Calculations with PET-OMAD-S in UPET 0.3.1 gave formation energy, mean nearest-neighbour distance and density for 9 crystals that contain zirconium. The table collects the results. The column of mean atomic mass needs no calculation. The formula fixes it.

| crystal | formation energy (eV/atom) | mean atomic mass (u) | mean nearest-neighbour distance (Å) | density (g/cm³) |
|---|---|---|---|---|
| ZrSi2N4 (Pm) | -1.147 | 29.1 | 1.7913 | 3.99 |
| ZrNb3Si2C6 (P3m1) | 0.028 | 41.5 | 1.9940 | 5.25 |
| ZrSi2 (Fddd) | -0.660 | 49.1 | 2.6599 | 5.02 |
| Zr2CN (P4mm) | -1.501 | 52.1 | 2.2860 | 7.07 |
| Zr3NbN4 (P-6m2) | -1.787 | 52.8 | 2.2306 | 7.71 |
| Zr5MoN6 (P-6m2) | -1.653 | 53.0 | 2.2287 | 7.75 |
| Zr2Ta3Si2C3 (R3m) | -0.678 | 81.8 | 2.3080 | 9.74 |
| Zr5Nb (Pmm2) | 0.059 | 91.5 | 2.8937 | 7.10 |
| ZrHf2Nb (Pmm2) | 0.112 | 135.3 | 3.0485 | 10.77 |

The mean nearest-neighbour distance ranges from 1.7913 Å for ZrSi2N4 to 3.0485 Å for ZrHf2Nb. In most pairs of crystals, the one with the higher mean atomic mass also has the larger mean nearest-neighbour distance. Compare Zr5MoN6 with ZrSi2. The mean atomic mass of Zr5MoN6 is higher: 53.0 u against 49.1 u. The mean nearest-neighbour distance of Zr5MoN6 is smaller: 2.2287 Å against 2.6599 Å.